**Calculated mean nearest-neighbour distance, density of states near the Fermi level and formation energy of crystals that contain aluminium**

Values of mean nearest-neighbour distance, density of states near the Fermi level and formation energy are given for 18 crystals that contain aluminium. All were obtained from r2SCAN calculations performed with VASP 6.6.1.

```
crystal         structure  mean nearest-neighbour distance (Å)  DOS within 0.2 eV of the Fermi level (states/eV per atom)  formation energy (eV/atom)
Hf2AlCu              P3m1                                2.737                                                       0.56                     −0.0088
AlGaInAs3            I4mm                                2.532                                                       0.30                     −0.1695
AlAg            CsCl type                                2.765                                                       0.42                      0.0831
Sc3AlN              Pm-3m                                2.389                                                       0.46                     −1.2189
Zn2AlPd             F-43m                                2.642                                                       0.19                     −0.3491
AlAgAu                R3m                                2.673                                                       0.27                     −0.1338
Al4CuRu              Cmmm                                2.573                                                       0.29                     −0.3974
Al5CuPt                Cm                                2.592                                                       0.31                     −0.3508
Al3Mo              P4/mmm                                2.746                                                       0.44                     −0.0568
AlAg2Pd             F-43m                                2.740                                                       0.30                     −0.2658
Al6CuIr             P-6m2                                2.488                                                       0.30                     −0.3353
AlWCN                P3m1                                1.957                                                       0.23                     −0.3608
Al3In2As3N2           R3m                                2.242                                                       0.08                     −0.3379
AlNi            CsCl type                                2.479                                                       0.40                     −0.6985
TaAl2              P6_422                                2.710                                                       0.58                     −0.0785
AlCuPt       half-Heusler                                2.472                                                       0.39                     −0.3072
TaAl6W             P4/mmm                                2.702                                                       0.40                     −0.2593
Al3CoNiPt            Amm2                                2.502                                                       0.23                     −0.7640
```

AlAg has the highest formation energy in the table, 0.0831 eV/atom. The lowest value, −1.2189 eV/atom, belongs to Sc3AlN. A larger mean nearest-neighbour distance tends to accompany a higher formation energy, though not in every case.

Although Al4CuRu has a larger mean nearest-neighbour distance than AlCuPt (2.573 Å and 2.472 Å), its formation energy of −0.3974 eV/atom is lower than the −0.3072 eV/atom of AlCuPt. The 3 crystals that contain nitrogen have a mean formation energy of −0.6392 eV/atom, the others a mean of −0.2728 eV/atom. AlGaInAs3 and Al3CoNiPt have nearly the same mean nearest-neighbour distance (2.532 Å and 2.502 Å) but clearly different values of formation energy (−0.1695 eV/atom and −0.7640 eV/atom).

Some of the crystals considered exist only on paper, and calculations of this type do not show whether all of them can be produced.